The table below lists the heat capacity at 300 K and shear modulus of 9 crystals that contain scandium, all calculated with PBEsol in VASP.

<table>
<tr><th>crystal</th><th>structure</th><th>isobaric heat capacity at 300 K (J/(K·mol of atoms))</th><th>shear modulus (GPa)</th></tr>
<tr><td>Sc2AlIn5</td><td>I4/mmm</td><td>25.14</td><td>33</td></tr>
<tr><td>MgScAu2</td><td>Heusler</td><td>24.78</td><td>38</td></tr>
<tr><td>Sc3Au2Rh</td><td>P-3m1</td><td>24.78</td><td>37</td></tr>
<tr><td>ScAlAg2</td><td>Heusler</td><td>24.57</td><td>32</td></tr>
<tr><td>ScTi</td><td>Pmma</td><td>24.54</td><td>38</td></tr>
<tr><td>ScAl2</td><td>cubic Laves</td><td>23.05</td><td>74</td></tr>
<tr><td>ScSi</td><td>Cmcm</td><td>22.44</td><td>73</td></tr>
<tr><td>Sc3SnB</td><td>Pm-3m</td><td>21.85</td><td>73</td></tr>
<tr><td>Sc3HfN4</td><td>Pm-3m</td><td>19.07</td><td>184</td></tr>
</table>

Sc2AlIn5 has the highest heat capacity at 300 K in the table at 25.14 J/(K·mol of atoms), and Sc3HfN4 the lowest at 19.07 J/(K·mol of atoms). Crystals with a higher heat capacity at 300 K mostly have a lower shear modulus, though not in every case. This does not hold for MgScAu2 and ScAlAg2, though: the heat capacity at 300 K of MgScAu2 is higher (24.78 J/(K·mol of atoms) compared with 24.57 J/(K·mol of atoms)), yet its shear modulus is higher than that of ScAlAg2 (38 GPa compared with 32 GPa).